### Results for crystals of two elements: net spin moment per atom and shear modulus

Calculations with PBEsol in VASP give the net spin moment per atom and shear modulus for each of the 13 crystals of two elements in the table.

```
crystal,net moment per atom (μB),shear modulus (GPa)
MnTe (I-4m2),0.00,9.11
FeN (I4/mmm),0.00,85.98
Ni3Pd (Cmmm),0.57,94.37
TiCl2 (fluorite),0.67,33.64
NbFe3 (Cu3Au type),0.71,88.62
EuB6 (Pm-3m),0.97,106.02
CoRh (Cmcm),1.10,103.28
Fe3W (Fm-3m),1.34,78.77
VSe (rock salt),1.36,17.22
Co3Ni (Cu3Au type),1.39,119.62
Gd2O3 (P-3m1),2.80,48.83
GdCd (CsCl type),3.79,22.73
GdMn (CsCl type),5.13,24.90
```

The shear modulus does not rise or fall with the net spin moment per atom in any consistent manner here. With 119.62 GPa, the shear modulus of Co3Ni is the highest in the table. The shear modulus of MnTe, 9.11 GPa, is the lowest.